Computed work function and density of states near the Fermi level across films that contain hafnium

This table gathers calculated values of work function and density of states near the Fermi level for 12 films that contain hafnium. The calculations used PW91 and were run in SIESTA 5.4.2. All structures had been relaxed with PBEsol before these calculations.

| crystal | crystal structure | film | work function (eV) | DOS within 0.2 eV of the Fermi level (states/eV per atom) |
|---|---|---|---|---|
| HfWC(11-20) | P3m1 | 7.7 Å | 3.031 | 0.680 |
| HfN(10-10) | NiAs type | 10.8 Å | 3.132 | 0.362 |
| HfTaO4(101) | P4/mmm | 5.8 Å | 3.015 | 0.694 |
| ZrHfSi2(100) | Pmn2_1 | 5.6 Å | 3.546 | 0.396 |
| HfMoN2(11-20) | P-6m2 | 3.6 Å | 2.892 | 0.598 |
| ZrHfNbN3(110) | I4mm | 8.9 Å | 2.329 | 0.348 |
| HfTi2(11-20) | P-6m2 | 7.0 Å | 3.765 | 1.806 |
| HfTiSi2(010) | Pmc2_1 | 10.2 Å | 3.674 | 0.678 |
| Sr2HfRuO6(100) | I4/m | 8.4 Å | 4.054 | 0.178 |
| HfCo2Si2(100) | I4/mmm | 5.5 Å | 4.309 | 1.018 |
| ZrHfC2(11-20) | P-6m2 | 6.7 Å | 3.052 | 0.574 |
| ZrHf2Ti2N5(110) | I4/mmm | 8.8 Å | 2.007 | 0.441 |

HfTi2(11-20) shows the highest density of states near the Fermi level in the table, at 1.806 states/eV per atom, while Sr2HfRuO6(100) shows the lowest, at 0.178 states/eV per atom. No clear trend links the density of states near the Fermi level to the work function within this table. On average, the density of states near the Fermi level is 0.975 states/eV per atom for the 3 crystals that contain titanium and 0.539 states/eV per atom for the others.